# Results for sheets that contain sulfur: electron affinity and ionisation energy

Listed below are 7 sheets that contain sulfur with their electron affinity and ionisation energy. All values were calculated with HSE03 in VASP. Before these calculations, the structures were relaxed with PBE+D3(BJ).

```
crystal                            form  electron affinity (eV)  ionisation energy (eV)
ZrSnS4                         2 layers                    6.22                   7.053
InS                        single layer                    4.21                   6.834
GaS        turned 180°, S over a hollow                    3.70                   6.347
MoS2                       single layer                    4.04                   6.250
GeSnSe2S2                  single layer                    5.47                   6.221
GeSeS                          2 layers                    5.86                   6.201
PtS2                           2 layers                    4.67                   5.983
```

No clear tendency is found when the ionisation energy is compared with the electron affinity in this set. The highest ionisation energy in the table is found for ZrSnS4 (7.053 eV), and the lowest for PtS2 (5.983 eV).